# Crystals of two elements: band gaps

Listed below are 6 crystals of two elements together with their band gaps. These values were obtained from calculations with PBEsol+SOC performed in VASP. The crystal structures had been relaxed beforehand with r2SCAN+rVV10. Unlike the other columns, the mean atomic mass was derived from the formula of each crystal rather than calculated.

```
crystal,structure,band gap (eV),mean atomic mass (u)
ZrS2,P6_3mc,0.9,51.78
PtS2,P6_3mc,0.9,86.40
MoSe2,P6_3/mmc,0.8,84.63
WTe2,P6_3/mmc,0.7,146.35
VS2,P6_3mc,0.0,38.35
MoSe2,Pa-3,0.0,84.63
```

Ordering the crystals by mean atomic mass did not bring their band gap into any evident pattern.